The table below lists volume per atom, Debye temperature, density and longitudinal speed of sound for 10 crystals of three elements, calculated with PET-OMat-S in UPET.

```
crystal	volume per atom (Å³)	elastic Debye temperature (K)	density (g/cm³)	longitudinal speed of sound (km/s)
Ni3Ag2Sn2 (C2/m)	17.50	192	8.5	3.611
CoIr2Si6 (Immm)	14.73	322	7.7	5.339
Ga2InN3 (P-3m1)	10.86	560	7.5	6.606
Mn3Fe3Si2 (P-6m2)	11.26	456	7.2	5.962
Al3Ni2Cu3 (C2/m)	12.58	403	6.4	5.393
AlFe2Si (Heusler)	11.00	632	6.3	7.535
AlB3Sb4 (Amm2)	21.34	356	5.3	5.090
HfTiS4 (Pc)	18.73	349	5.2	5.329
LaY3Al8 (C2/m)	20.91	438	4.1	5.944
TiAlN2 (P3m1)	11.50	753	3.7	9.306
```

Of all entries, TiAlN2 has the highest Debye temperature, at 753 K. Ni3Ag2Sn2 has the lowest, at 192 K. Debye temperature tends to follow longitudinal speed of sound: the entries with a higher longitudinal speed of sound mostly show a higher Debye temperature. CoIr2Si6 goes against this: its longitudinal speed of sound is higher than that of AlB3Sb4 (5.339 km/s against 5.090 km/s), yet its Debye temperature is lower (322 K against 356 K).